Computed density, net spin moment per atom and Fermi velocity of crystals of three elements

The following data cover 12 crystals of three elements. For each, the table gives the density, net spin moment per atom and Fermi velocity, calculated with LDA in VASP.

| crystal | structure | density (g/cm³) | net moment per atom (μB) | mean Fermi velocity (×10⁵ m/s) |
|---|---|---|---|---|
| VNiSi | half-Heusler | 5.88 | 0.250 | 1.5 |
| AlCo2Ag | P4/mmm | 8.63 | 0.456 | 2.0 |
| HfTa2Fe | P4/mmm | 15.33 | 0.101 | 3.5 |
| LiTiTe2 | P-3m1 | 5.96 | 0.000 | 3.3 |
| AlCo2Mo | Heusler | 8.36 | 0.425 | 2.0 |
| MnCoNi2 | C2/m | 9.69 | 0.183 | 2.1 |
| CrCuSe2 | R3m | 6.40 | 0.735 | 2.0 |
| CoNi2Cu | Cmmm | 9.72 | 0.605 | 2.2 |
| Al2CoRh | P4/mmm | 7.50 | 0.000 | 3.3 |
| NaSmS2 | R-3m | 4.47 | 1.250 | 0.6 |
| MnNi2Cu | Cmmm | 9.29 | 0.000 | 2.6 |
| FeCo2Si | Heusler | 8.10 | 1.184 | 2.1 |

As a rule, crystals with a larger net spin moment per atom have a lower Fermi velocity, though the tendency is not strict. FeCo2Si and VNiSi show an exception. The net spin moment per atom is larger for FeCo2Si (1.184 μB, against 0.250 μB for VNiSi), yet the Fermi velocity of FeCo2Si is higher: 2.1 ×10⁵ m/s against 1.5 ×10⁵ m/s.